We report here the mean nearest-neighbour distance, density of states near the Fermi level and work function of 13 films with (001) faces. Each value comes from a PBE calculation run in VASP.

| crystal | crystal structure | film | mean nearest-neighbour distance (Å) | DOS within 0.2 eV of the Fermi level (states/eV per atom) | work function (eV) |
|---|---|---|---|---|---|
| Pt(001) | – | 10 Å, Pt at the surface | 2.78 | 1.87 | 5.68 |
| In5As3N2(001) | – | 14 Å, N at the surface | 2.54 | 0.68 | 4.49 |
| Al2Cu(001) | C2/m | 13.5 Å | 2.62 | 0.32 | 4.08 |
| NbW2(001) | I4/mmm | 9.7 Å | 2.70 | 1.60 | 4.09 |
| VC(001) | rock salt | 10.4 Å | 2.02 | 0.59 | 4.27 |
| NbCrP(001) | Pnma | 3.7 Å | 2.40 | 0.97 | 4.12 |
| FeNi(001) | P2/m | 6.2 Å | 2.48 | 0.92 | 4.81 |
| Co(001) | fcc | 14.1 Å | 2.46 | 1.19 | 4.59 |
| FeCoMo(001) | – | 12 Å, Mo at the surface | 2.45 | 1.14 | 5.39 |
| NiMo(001) | – | 11 Å, Mo at the surface | 2.51 | 1.58 | 4.22 |
| Ni(001) | fcc | 19.3 Å | 2.47 | 1.73 | 4.91 |
| AuSn4(001) | Ccce | 6.6 Å | 2.74 | 0.41 | 4.02 |
| GdTiN2(001) | – | 10 Å, Ti at the surface | 2.06 | 0.41 | 3.63 |

The mean nearest-neighbour distance does not follow the density of states near the Fermi level in any evident way for this set of crystals. The mean nearest-neighbour distance ranges from 2.02 Å for VC(001) to 2.78 Å for Pt(001).